Films with (001) faces that contain chlorine: band gap and electron affinity

The values in the table come from PBE calculations in Quantum ESPRESSO 7.5 and give the band gap and electron affinity of 11 films with (001) faces that contain chlorine.

| crystal | crystal structure | film | band gap (eV) | electron affinity (eV) |
|---|---|---|---|---|
| Rb5H4Cl(001) | I4/mmm | 9.3 Å | 2.629 | 0.913 |
| K3BrCl2(001) | Immm | 6.9 Å | 3.876 | 1.560 |
| CsClO4(001) | F-43m | 12.1 Å | 5.271 | 1.701 |
| KClO4(001) | – | 7 Å, O at the surface | 5.502 | 1.936 |
| TlCl(001) | rock salt | 13.1 Å | 3.042 | 2.512 |
| CsAgCl2(001) | Cmcm | 11.6 Å | 2.716 | 2.764 |
| Cd2P3Cl(001) | C2/c | 3.8 Å | 1.607 | 3.417 |
| KSClO3(001) | – | 7 Å, S at the surface | 2.167 | 3.885 |
| CdSbS2Cl(001) | Pnma | 19.2 Å | 0.916 | 4.491 |
| AgCl(001) | rock salt | 16.8 Å | 1.042 | 4.524 |
| KSeClO3(001) | – | 7 Å, Se at the surface | 1.126 | 4.579 |

The band gap ranges from 0.916 eV for CdSbS2Cl(001) to 5.502 eV for KClO4(001). Where the band gap is larger, the electron affinity is mostly smaller. The tendency does not hold for KClO4(001) and Rb5H4Cl(001). With 5.502 eV against 2.629 eV, KClO4(001) has the larger band gap, yet its electron affinity is larger: 1.936 eV against 0.913 eV. Likewise, KSeClO3(001) has a larger band gap than CdSbS2Cl(001) (1.126 eV versus 0.916 eV) and still has an electron affinity that is larger, with 4.579 eV against 4.491 eV.